## Minimum direct gap, energy above the bulk, mean nearest-neighbour distance and ionisation energy of selected sheets that contain hafnium

Here are minimum direct gap, energy above the bulk, mean nearest-neighbour distance and ionisation energy of 7 sheets that contain hafnium. Every number comes from an r2SCAN+D3(BJ) calculation in GPAW 26.7.0.

```
crystal            form  minimum direct gap (eV)  energy above the bulk (J/m²)  mean nearest-neighbour distance (Å)  ionisation energy (eV)
HfSnS4     single layer                    1.416                           0.3                                2.547                    6.92
Zr2Hf3S10  single layer                    1.570                           0.3                                2.548                    6.75
Hf3SeS5    single layer                    2.100                           0.3                                2.556                    6.55
Hf2SeS3        2 layers                    1.278                           0.3                                2.560                    6.35
Hf3Se5S        2 layers                    1.686                           0.3                                2.611                    5.99
HfSe2          3 layers                    1.758                           0.4                                2.668                    5.87
HfTeSe         2 layers                    0.960                           0.3                                2.740                    4.95
```

There is no pair of crystals here where ionisation energy and mean nearest-neighbour distance rise together. Of all entries, HfTeSe has the largest mean nearest-neighbour distance, at 2.740 Å. HfSnS4 has the smallest, at 2.547 Å.